# Crystals that contain antimony: Young's modulus, density, entropy at 298 K and elastic constant C11

This page collects 12 crystals that contain antimony together with their Young's modulus, density, entropy at 298 K and elastic constant C11, which we calculated with PET-OMAD-S using UPET.

| crystal | structure | Young's modulus (GPa) | density (g/cm³) | entropy at 298 K (J/(K·mol of atoms)) | C11 (GPa) |
|---|---|---|---|---|---|
| Cs2AgSbCl6 | Fm-3m | 27.6 | 3.98 | 50.1 | 47.0 |
| AlIn2Sb3 | I-4m2 | 59.5 | 5.28 | 40.5 | 81.0 |
| LiMgSb | half-Heusler | 60.5 | 3.55 | 31.7 | 64.3 |
| AlIn2Sb3 | P3m1 | 60.7 | 5.27 | 40.4 | 81.5 |
| AlSb | wurtzite | 68.7 | 4.24 | 33.7 | 89.4 |
| AlGa2Sb3 | I-4m2 | 68.9 | 5.12 | 37.1 | 90.1 |
| Al2SbAs | P3m1 | 75.2 | 4.02 | 31.3 | 96.9 |
| Al2SbP | P3m1 | 78.5 | 3.51 | 28.1 | 102.5 |
| Al2SbAs | R3m | 79.2 | 4.01 | 30.5 | 102.3 |
| Al4SbAs3 | P3m1 | 80.4 | 3.87 | 30.0 | 104.0 |
| AlGa2SbAs2 | I-4m2 | 83.4 | 4.92 | 33.7 | 108.0 |
| Ga4SbAs3 | P-43m | 89.2 | 5.38 | 34.8 | 92.4 |

- The elastic constant C11 ranges from 47.0 GPa for Cs2AgSbCl6 up to 108.0 GPa for AlGa2SbAs2.
- Crystals with a higher Young's modulus mostly have a higher elastic constant C11 as well, although the trend is not strict.
- The tendency does not hold for Ga4SbAs3 and Al2SbP. Although the Young's modulus of Ga4SbAs3 is higher (89.2 GPa against 78.5 GPa), its elastic constant C11 is lower than that of Al2SbP (92.4 GPa against 102.5 GPa).
- Taken as a group, the 9 crystals that contain aluminium have a mean elastic constant C11 of 95.1 GPa, the others one of 67.9 GPa.